**Mean nearest-neighbour distances of crystals of three elements**

Calculations with PBE in VASP give the mean nearest-neighbour distances of the 18 crystals of three elements shown in the table. Mean atomic mass is fixed by the formula and needs no calculation.

```
crystal,mean nearest-neighbour distance (Å),mean atomic mass (u)
Li6AlPb5 (P3m1),3.0098,92
In4NiCu (I422),2.7721,97
ZnPb2Se3 (I4/mmm),2.6636,119
Hg4TeSe3 (P-43m),2.7457,146
Mn3Co3N8 (R-3m),1.8559,32
Mo4P2C (P-62m),2.2089,65
AlFe3O6 (R3),1.9128,29
Zr2Hf3N5 (R-3m),2.2599,79
Pd4SiPb (Pmmn),2.4834,110
Mo6PbS8 (R-3),2.4467,69
TaNb2W4 (Fmm2),2.7566,157
NbTeS (F-43m),2.5959,84
Li5BiO (F-43m),2.1544,37
Ti2InN (P6_3/mmc),2.3255,56
Sc3Al2N5 (I4/mmm),2.1236,26
CoNiRu2 (P-6m2),2.5443,80
Ba3SrS4 (Pm-3m),3.1860,78
V3WC4 (Pm-3m),2.1136,48
```

Mean atomic mass and mean nearest-neighbour distance tend to rise together, a higher mean atomic mass mostly going with a larger mean nearest-neighbour distance. The tendency does not hold for Pd4SiPb and Ba3SrS4: the mean atomic mass of Pd4SiPb is higher (110 u against 78 u), while its mean nearest-neighbour distance is smaller (2.4834 Å against 3.1860 Å). The comparison of ZnPb2Se3 with Li6AlPb5 also runs counter to the tendency. The mean atomic mass of ZnPb2Se3 is higher (119 u against 92 u), while its mean nearest-neighbour distance (2.6636 Å) is smaller than that of Li6AlPb5 (3.0098 Å). The mean atomic mass of Zr2Hf3N5 (79 u) is close to that of Ba3SrS4 (78 u), while the mean nearest-neighbour distance is 2.2599 Å and 3.1860 Å respectively. Ba3SrS4 has the largest mean nearest-neighbour distance in the table, at 3.1860 Å, and Mn3Co3N8 the smallest, at 1.8559 Å.